# Table of maximum atomic spin moment and density of states near the Fermi level for point defects in crystals that contain nickel

The table lists 9 point defects in crystals that contain nickel with their maximum atomic spin moment and density of states near the Fermi level. We calculate all values with PBE in Quantum ESPRESSO. Before these calculations we relax all structures with PBEsol.

```
crystal     crystal structure                                            defect  max. spin moment of an atom (μB)  DOS within 0.4 eV of the Fermi level (states/eV per atom)
Al3CoNiIr                P4mm                                          16.7% Ge                               0.5                                                        0.4
FeCoNi                   I4mm                                            20% Zn                               2.6                                                        1.1
LaNi5                  P6/mmm                                             25% K                               0.3                                                        1.2
In2Ni6BiSb               Pmm2                                          16.7% Mn                               2.5                                                        0.7
Co3Ni4Cu                 P3m1                                            25% Pd                               1.9                                                        1.1
Ni2Pd               CdI2 type                                            25% Co                               1.9                                                        1.4
Al4Co2NiIr               Pmmm                                            25% Cu                               0.0                                                        0.5
FeNi                   P4/mmm  25% Pt, +0.75% biaxial strain in the (001) plane                               2.7                                                        0.7
CaHfNi10               P6/mmm                                            10% Cd                               0.3                                                        1.0
```

Al3CoNiIr with 16.7% Ge shows the lowest density of states near the Fermi level, 0.4 states/eV per atom. Ni2Pd with 25% Co shows the highest, 1.4 states/eV per atom. Compare the density of states near the Fermi level with the maximum atomic spin moment. No clear trend links them in this set.